# Outward shift of the neighbours and maximum shift of a host atom for a set of point defects in crystals that contain gold

Below are outward shift of the neighbours and maximum shift of a host atom for 6 point defects in crystals that contain gold, as obtained from calculations with PBEsol in SIESTA.

```
crystal,crystal structure,defect,mean outward shift of neighbours (Å),max. shift of a host atom (Å)
LiZn2Au,Heusler,"Au-on-Li antisite, cell of 32 atoms",0.02,0.05
Li2AuGe,F-43m,"Au-on-Li antisite (next to 4 Ge and 4 Li), cell of 32 atoms",0.00,0.06
Au,fcc,"Au vacancy, cell of 26 atoms",-0.05,0.05
Li3Au,Fm-3m,"Au-on-Li antisite (next to 8 Li), cell of 32 atoms",-0.05,0.05
Au5Sn,R32,"Sn vacancy, cell of 23 atoms",-0.08,0.09
ScInAu2O4,P-3m1,"O vacancy (next to 1 Au and 3 Sc), cell of 31 atoms",-0.18,0.79
```

Of the crystals listed, 3 contain lithium. Their mean maximum shift of a host atom is 0.05 Å, against 0.31 Å for the others. Where the outward shift of the neighbours is larger, the maximum shift of a host atom is usually smaller. Compared with the Au vacancy in Au, the Au-on-Li antisite in Li2AuGe has a larger outward shift of the neighbours (0.00 Å against -0.05 Å) but a larger maximum shift of a host atom (0.06 Å against 0.05 Å), contrary to the tendency.